Calculated surface energy and mean nearest-neighbour distance of films with (100) faces

In this example we computed the surface energy and mean nearest-neighbour distance of 20 films with (100) faces. Every calculation used r2SCAN and was run in VASP.

| crystal | crystal structure | film | surface energy (J/m²) | mean nearest-neighbour distance (Å) |
|---|---|---|---|---|
| WMo3(100) | C2/m | 8.9 Å | 3.15 | 2.6598 |
| MgAlB4(100) | Immm | 6.1 Å | 2.65 | 1.8937 |
| Hf3Si2(100) | P4/mbm | 10.5 Å | 2.52 | 2.6029 |
| CuPt(100) | C2/m | 14.6 Å | 2.01 | 2.5731 |
| TaPt3(100) | Pmmn | 6.8 Å | 1.95 | 2.6970 |
| InAlN2(100) | Pna2_1 | 8.6 Å | 1.83 | 1.8911 |
| PtIrSiGe(100) | Pmn2_1 | 10.8 Å | 1.81 | 2.3934 |
| HfWO4(100) | P4/nmm | 3.5 Å | 1.09 | 1.9784 |
| AgAu3Pd2(100) | C2/m | 6.9 Å | 1.08 | 2.8203 |
| Cu3Ge(100) | Pmmn | 4.2 Å | 1.07 | 2.5583 |
| HfGeO4(100) | Cmmm | 6.5 Å | 0.92 | 1.8775 |
| VO2(100) | P4_2/mnm | 11.3 Å | 0.73 | 1.8487 |
| Ag3Sn(100) | Pmmn | 4.8 Å | 0.70 | 2.9429 |
| ZrBN2Cl(100) | I-4m2 | 7.8 Å | 0.68 | 1.7333 |
| BaCdSbF(100) | P4/nmm | 6.8 Å | 0.59 | 2.6957 |
| Mg4HgTe5(100) | I-4 | 20.4 Å | 0.53 | 2.7704 |
| In(100) | I4/mmm | 15.4 Å | 0.42 | 3.2275 |
| CdHg4S5(100) | Imm2 | 6.2 Å | 0.32 | 2.5025 |
| NaNO2(100) | Imm2 | 8.9 Å | 0.26 | 1.5440 |
| GaSb(100) | I-4m2 | 5.5 Å | 0.21 | 2.8993 |

Looking down the mean nearest-neighbour distance column, we found the largest value for In(100) (3.2275 Å) and the smallest for NaNO2(100) (1.5440 Å). Sorting the crystals by surface energy did not put the mean nearest-neighbour distance in any clear order. Two crystals with nearly equal surface energy were HfWO4(100) and AgAu3Pd2(100) (1.09 J/m² and 1.08 J/m²). Even so, the mean nearest-neighbour distance of HfWO4(100) was 1.9784 Å and that of AgAu3Pd2(100) was 2.8203 Å.